Using VASP with PBEsol, we computed the band gap and minimum optical phonon frequency of 14 crystals that contain yttrium. The table gives the values.

| crystal | band gap (eV) | min. optical phonon at Γ (cm⁻¹) |
|---|---|---|
| YAl2GaO6 (R32) | 2.7 | −170.7 |
| YScGaN3 (Imm2) | 0.9 | −163.7 |
| Ba2YBiO6 (Fm-3m) | 2.2 | −120.8 |
| Y2GaInN4 (R3m) | 1.0 | 30.0 |
| YAlAsP (R3m) | 1.3 | 35.3 |
| CsYSe2 (R-3m) | 1.7 | 58.0 |
| YAlGaN3 (P3m1) | 1.7 | 62.6 |
| KYTe2 (R-3m) | 1.1 | 92.5 |
| YSc2InN4 (R-3m) | 0.6 | 95.8 |
| LuYZnOs (F-43m) | 0.0 | 96.4 |
| Y2AlInN4 (P-4m2) | 0.2 | 99.2 |
| YGaO3 (Pnma) | 4.0 | 101.1 |
| YInH6O6 (P-6) | 3.0 | 118.0 |
| YPdSn (half-Heusler) | 0.0 | 128.0 |

The mean band gap was 3.0 eV among the 4 crystals that contain oxygen and 0.8 eV among the rest. Across the table, the band gap gave no clear indication of the minimum optical phonon frequency.

PBEsol usually gives band gaps smaller than those measured. In the phonon table, negative frequencies stood for imaginary ones, which meant that the structure was not stable in this form.